Calculated effective electron masses of crystals of three elements

We look at 7 crystals of three elements. The table gives their effective electron masses. The values were calculated in VASP 6.6.1 with TPSS. The structures used here come from an earlier relaxation with PBE. Unlike the other values, the mean atomic mass follows directly from the formula.

```
crystal  structure  electron mass (mₑ)  mean atomic mass (u)
HfTiC2         R3m                0.47                    63
ScIn3O6        R32                0.24                    49
Mn2SeS        C222                1.09                    55
Tl5ICl4     P4/mmm                0.30                   129
ScInO3         R32                0.34                    42
SiGe5N8       R-3m                0.31                    36
CdPbSe2       P3m1                0.38                   119
```

Compare the effective electron mass with the mean atomic mass. No clear pattern appears. Mn2SeS has the largest effective electron mass in the table, 1.09 mₑ. The smallest effective electron mass belongs to ScIn3O6, with 0.24 mₑ.